Films that contain gallium: electron affinity, mean nearest-neighbour distance, minimum direct gap and ionisation energy

For 11 films that contain gallium, the electron affinity, mean nearest-neighbour distance, minimum direct gap and ionisation energy were calculated with PBEsol, using VASP, and the results are collected in the following table.

```
crystal           crystal structure                     film  electron affinity (eV)  mean nearest-neighbour distance (Å)  minimum direct gap (eV)  ionisation energy (eV)
GaSb(10-10)                wurtzite                   14.9 Å                   4.070                                 2.62                    0.549                   4.438
GaAs(110)                         –  10 Å, As at the surface                   4.262                                 2.44                    1.042                   4.963
AlGa2As3(11-20)                   –   8 Å, As at the surface                   4.155                                 2.44                    1.376                   5.139
Ga3InAs2P2(010)                  Cm                    6.0 Å                   4.856                                 2.39                    0.602                   5.153
Ga3AsP2(010)                     Cm                    5.8 Å                   5.002                                 2.36                    0.589                   5.291
Al2GaP3(11-20)                 P3m1                    5.8 Å                   5.208                                 2.34                    0.514                   5.596
Al4GaP5(11-20)                  R3m                    3.9 Å                   3.856                                 2.29                    2.227                   5.941
GaBP2(11-20)                   P3m1                    3.5 Å                   4.385                                 1.97                    1.270                   5.593
Sc2Al4Ga3N9(010)                  –  14 Å, Sc at the surface                   1.939                                 1.92                    1.541                   3.413
AlGaIn2O6(11-20)                R-3                    5.3 Å                   4.835                                 1.91                    1.569                   6.380
GaAlN2(100)                  Pmn2_1                    9.4 Å                   3.501                                 1.86                    2.424                   5.925
```

Of the crystals listed, GaSb(10-10) has the largest mean nearest-neighbour distance, 2.62 Å, and GaAlN2(100) the smallest, 1.86 Å. In general, a larger mean nearest-neighbour distance goes together with a smaller minimum direct gap.

Compare GaAs(110) with Al2GaP3(11-20). The mean nearest-neighbour distance is larger for GaAs(110) (2.44 Å, against 2.34 Å), while the minimum direct gap of GaAs(110) is larger (1.042 eV, against 0.514 eV). The tendency is also not followed by AlGa2As3(11-20) and Ga3AsP2(010). In this pair it is AlGa2As3(11-20) that has the larger mean nearest-neighbour distance, at 2.44 Å compared with 2.36 Å for Ga3AsP2(010). Its minimum direct gap, however, is larger, amounting to 1.376 eV as against 0.589 eV.